Table of lattice parameter a and band gap for crystals of space group P31m that contain arsenic

For 12 crystals of space group P31m that contain arsenic, I ran r2SCAN calculations in the unnamed code and collected the lattice parameter a and band gap in the table below.

| crystal | a (Å) | band gap (eV) |
|---|---|---|
| Al5GaAs6 | 6.935 | 1.719 |
| Al3Ga2InAs6 | 7.016 | 1.271 |
| Al5InAs6 | 7.018 | 1.917 |
| AlGa2In3As3P3 | 7.049 | 0.664 |
| ScAl2Ga3As6 | 7.050 | 1.227 |
| AlGa3In2As6 | 7.097 | 0.509 |
| Al6Sb3AsP2 | 7.148 | 0.769 |
| Al3In3Sb2AsP3 | 7.221 | 0.443 |
| GaIn5As3P3 | 7.241 | 0.521 |
| GaIn5As6 | 7.372 | 0.191 |
| In6SbAs3P2 | 7.468 | 0.376 |
| In6Sb3As2P | 7.694 | 0.000 |

The lattice parameter a and the band gap tend to move in opposite directions in this table. The trend breaks for Al5InAs6 and Al5GaAs6. Although Al5InAs6 has the larger lattice parameter a of the two (7.018 Å and 6.935 Å), its band gap is larger, at 1.917 eV against 1.719 eV. The extremes of the lattice parameter a are In6Sb3As2P at 7.694 Å and Al5GaAs6 at 6.935 Å. Split the table into the 8 crystals that contain aluminium and the others: the mean lattice parameter a is 7.067 Å for the first group and 7.444 Å for the second.